**Lattice thermal conductivity at 300 K and minimum optical phonon frequency across a set of crystals of four elements**

Using the unnamed code at the PBEsol level, we computed the lattice thermal conductivity at 300 K and minimum optical phonon frequency of 7 crystals of four elements. The table collects these results. Unlike the other values, the mean atomic mass needs no calculation beyond the formula.

<table>
<tr><th>crystal</th><th>lattice thermal conductivity at 300 K (W/(m K))</th><th>mean atomic mass (u)</th><th>min. optical phonon at Γ (cm⁻¹)</th></tr>
<tr><td>BaTi2PbO6 (Pmm2)</td><td>3.61</td><td>53.6</td><td>59.4</td></tr>
<tr><td>Al3In2As2P3 (R3m)</td><td>18.72</td><td>55.3</td><td>37.6</td></tr>
<tr><td>TlAgHg2Te4 (I-42m)</td><td>1.56</td><td>153.0</td><td>23.8</td></tr>
<tr><td>GaIn5AsP5 (Pmm2)</td><td>21.39</td><td>72.8</td><td>42.9</td></tr>
<tr><td>AlAgHg2Te4 (I-42m)</td><td>1.25</td><td>130.8</td><td>25.3</td></tr>
<tr><td>MgCd3Te2Se2 (P3m1)</td><td>3.93</td><td>96.8</td><td>24.4</td></tr>
<tr><td>Ba2HfTiO6 (P4mm)</td><td>5.91</td><td>59.7</td><td>89.1</td></tr>
</table>

Crystals with a higher mean atomic mass mostly have a lower minimum optical phonon frequency, although this is a tendency rather than a strict rule. The tendency does not hold for GaIn5AsP5 and Al3In2As2P3. The mean atomic mass of GaIn5AsP5 is higher, 72.8 u against 55.3 u, but its minimum optical phonon frequency, 42.9 cm⁻¹, is higher than that of Al3In2As2P3, 37.6 cm⁻¹. Among the crystals that contain tellurium, 3 in number, the minimum optical phonon frequency averages 24.5 cm⁻¹. The other crystals average 57.2 cm⁻¹.